For 12 crystals that contain palladium, the table gives the formation energy and mean nearest-neighbour distance as calculated with PBEsol. The calculations were run in VASP 6.6.1.

```
crystal             formation energy (eV/atom)  mean nearest-neighbour distance (Å)
Co4NiPdS8 (F-43m)                       -0.551                                2.198
Ni3PdSi4 (Pm)                           -0.581                                2.298
CoPdPt2Si2Ge2 (Pm)                      -0.579                                2.385
PdIrSi2 (Pmn2_1)                        -0.718                                2.396
PdPtGe2 (Pmc2_1)                        -0.509                                2.485
BaPd2TeC (P4mm)                         -0.093                                2.506
PdPtGe2 (P4mm)                          -0.442                                2.524
PdSi (P2_13)                            -0.462                                2.557
Pd4Te5Se3 (R3)                          -0.318                                2.638
PdPtTe4 (P2/m)                          -0.392                                2.688
PdIr5 (P-3m1)                            0.030                                2.695
PdBi2 (P31m)                            -0.229                                2.779
```

Of the crystals in the table, PdBi2 has the largest mean nearest-neighbour distance, at 2.779 Å, and Co4NiPdS8 has the smallest, at 2.198 Å. As a general tendency, the mean nearest-neighbour distance and the formation energy rise together: crystals whose mean nearest-neighbour distance is larger usually have a higher formation energy. One exception is PdIrSi2 compared with Co4NiPdS8: its mean nearest-neighbour distance is larger, 2.396 Å against 2.198 Å, but its formation energy of -0.718 eV/atom is lower than the -0.551 eV/atom of Co4NiPdS8. A further exception concerns PdPtTe4 and BaPd2TeC. PdPtTe4 has the larger mean nearest-neighbour distance of the two (2.688 Å against 2.506 Å), yet its formation energy of -0.392 eV/atom is lower than the -0.093 eV/atom of BaPd2TeC. Although PdPtGe2 (Pmc2_1) and BaPd2TeC are close in mean nearest-neighbour distance (2.485 Å and 2.506 Å), their formation energy is clearly not the same, at -0.509 eV/atom for PdPtGe2 (Pmc2_1) and -0.093 eV/atom for BaPd2TeC.